The following table collects the mean nearest-neighbour distance, electron affinity and minimum direct gap for 9 films with (110) faces that contain oxygen. Every entry comes from a calculation with PBEsol in the unnamed plane-wave code.

```
crystal	crystal structure	film	mean nearest-neighbour distance (Å)	electron affinity (eV)	minimum direct gap (eV)
Ba4P2O(110)	Cmce	16.2 Å	2.78	1.51	1.10
LaSO(110)	Cmce	5.4 Å	2.15	1.92	2.10
Ba2Sn3O8(110)	C2/m	17.1 Å	2.13	2.98	2.10
MgZnO2(110)	P4/mmm	12.7 Å	2.11	3.23	2.71
Mg3Zn2O5(110)	I4/mmm	4.2 Å	2.10	2.89	2.54
Cu4SeO(110)	P-43m	6.6 Å	1.94	4.61	0.94
TiO2(110)	P4_2/mnm	9.7 Å	1.88	5.99	1.44
SiO2(110)	rutile	5.9 Å	1.70	3.98	4.16
Si2N2O(110)	Cmc2_1	18.8 Å	1.66	2.98	3.96
```

Now compare electron affinity with mean nearest-neighbour distance. On the whole, the crystals with a larger electron affinity are the ones whose mean nearest-neighbour distance is smaller. A departure from this is found for Cu4SeO(110) and Si2N2O(110). Although the electron affinity of Cu4SeO(110) is larger (4.61 eV versus 2.98 eV), its mean nearest-neighbour distance is larger (1.94 Å versus 1.66 Å). Reading down the electron affinity column, TiO2(110) has the largest value at 5.99 eV, and Ba4P2O(110) has the smallest at 1.51 eV.